# Computed density of states near the Fermi level and maximum atomic spin moment for a set of crystals that contain nitrogen

The table below gives the density of states near the Fermi level and maximum atomic spin moment of 6 crystals that contain nitrogen, as calculated with PBEsol in the unnamed plane-wave code. The values of mean atomic mass are taken from the formula of each crystal and were not calculated.

| crystal | mean atomic mass (u) | DOS within 0.2 eV of the Fermi level (states/eV per atom) | max. spin moment of an atom (μB) |
|---|---|---|---|
| Ti2NbCr2N5 (R3m) | 36 | 0.429 | 2.010 |
| RbAlCuN2 (P-4m2) | 41 | 0.518 | 0.261 |
| VAlAsN (P3m1) | 42 | 0.533 | 1.496 |
| ZrCrCN (P3m1) | 42 | 0.766 | 1.397 |
| AlFe6AsN2 (I-42m) | 46 | 0.657 | 1.379 |
| NbRu2N3 (I4/mmm) | 56 | 0.610 | 0.268 |

- Of the crystals in the table, ZrCrCN has the highest density of states near the Fermi level, at 0.766 states/eV per atom, and Ti2NbCr2N5 the lowest, at 0.429 states/eV per atom.
- A tendency is apparent: the density of states near the Fermi level is mostly higher in those crystals where the mean atomic mass is higher.
- Compare NbRu2N3 and ZrCrCN: the mean atomic mass is higher for NbRu2N3 (56 u against 42 u), whereas the density of states near the Fermi level of NbRu2N3 is lower (0.610 states/eV per atom against 0.766 states/eV per atom). This does not follow the tendency.